**Values of band gap, Young's modulus and elastic constant C33 calculated for crystals of three elements**

The table lists the band gap, Young's modulus and elastic constant C33 of 16 crystals of three elements, calculated with PBEsol in Quantum ESPRESSO.

```
crystal            band gap (eV)  Young's modulus (GPa)  C33 (GPa)
TaNbC2 (P-6m2)              0.00                 333.12      759.2
NbVMo (I4mm)                0.00                 130.34      337.8
MgGeO2 (R-3m)               0.93                 163.83      277.3
Ca2ZnN2 (I4/mmm)            0.66                 122.12      239.2
SrCa2N2 (P-3m1)             1.65                  79.51       74.4
BaWO4 (I4_1/a)              4.66                  66.98       83.2
MgHgSe2 (R3m)               0.18                  38.69       71.7
InB3P4 (I-42m)              0.53                 226.63      227.5
Zn2CdSe3 (P3m1)             0.71                  59.95      108.7
ZnCdO2 (P-4m2)              0.00                  68.75      150.1
ZrTiN2 (P4/mmm)             0.00                 429.95      613.0
Ti2SiN (P6_3/mmc)           0.00                 307.11      376.4
ScAlN2 (P4/nmm)             0.15                 413.07      433.8
Ta2VN3 (P-6m2)              0.00                 615.25      874.8
HfMoN2 (P-6m2)              0.00                 488.56      671.5
RuMoN2 (P-3m1)              0.00                 333.10      695.8
```

Crystals with a higher Young's modulus tend to have a higher elastic constant C33 as well. One departure from this trend concerns SrCa2N2 and Zn2CdSe3. Although the Young's modulus of SrCa2N2 is higher (79.51 GPa versus 59.95 GPa), its elastic constant C33 is lower (74.4 GPa versus 108.7 GPa). Comparing InB3P4 with NbVMo gives a further deviation, since InB3P4 combines the higher Young's modulus (226.63 GPa, against 130.34 GPa for NbVMo) with the lower elastic constant C33 (227.5 GPa, against 337.8 GPa). The 3 crystals that contain zinc have a mean elastic constant C33 of 166.0 GPa, the others one of 422.8 GPa.

Band gaps calculated with PBEsol are usually smaller than measured ones.